A comparison of degree of spin polarisation near the Fermi level, density of states near the Fermi level, shear modulus and net spin moment per atom across crystals of space group Pm-3m that contain nitrogen

The table below lists the degree of spin polarisation near the Fermi level, density of states near the Fermi level, shear modulus and net spin moment per atom of 6 crystals of space group Pm-3m that contain nitrogen, all calculated with PBE in VASP.

```
crystal,degree of spin polarisation (%),DOS within 0.2 eV of the Fermi level (states/eV per atom),shear modulus (GPa),net moment per atom (μB)
Hf3CrN4,14.33,0.31,159.7,0.4
Mn3PdN,29.59,0.72,68.9,1.9
TlCo3N,41.67,0.66,81.2,0.6
V3InN4,64.72,0.77,113.8,0.5
Fe3PdN,68.69,0.84,84.1,1.6
Co4N,80.83,1.35,96.5,1.3
```

There is a general tendency for the shear modulus to be lower where the net spin moment per atom is larger. Fe3PdN and TlCo3N are a case where the tendency fails, since Fe3PdN has the larger net spin moment per atom (1.6 μB compared with 0.6 μB) but a shear modulus that is higher (84.1 GPa compared with 81.2 GPa). Looking at the shear modulus, the two ends of the range are Hf3CrN4 at 159.7 GPa and Mn3PdN at 68.9 GPa.